The table below covers 8 crystals with the cubic Laves structure and gives the mean nearest-neighbour distance and Poisson's ratio of each. LDA calculations in SIESTA 5.4.2 supply every value.

| crystal | mean nearest-neighbour distance (Å) | Poisson's ratio |
|---|---|---|
| TiZn2 | 2.5946 | 0.243 |
| NaCu2 | 2.6149 | 0.274 |
| HfIr2 | 2.7176 | 0.288 |
| NaAg2 | 2.8974 | 0.295 |
| NaAu2 | 2.9007 | 0.335 |
| Au2Pb | 2.9485 | 0.386 |
| Li2Y | 3.0135 | 0.340 |
| CaLi2 | 3.1618 | 0.298 |

The Poisson's ratio ranges from 0.243 for TiZn2 to 0.386 for Au2Pb. As a rule, though not without exceptions, the Poisson's ratio is higher where the mean nearest-neighbour distance is larger. CaLi2 breaks the pattern relative to Au2Pb. Its mean nearest-neighbour distance is larger (3.1618 Å against 2.9485 Å), while its Poisson's ratio is lower (0.298 against 0.386). The Poisson's ratio rises steadily as one element moves down its group: NaCu2 0.274, NaAg2 0.295, NaAu2 0.335.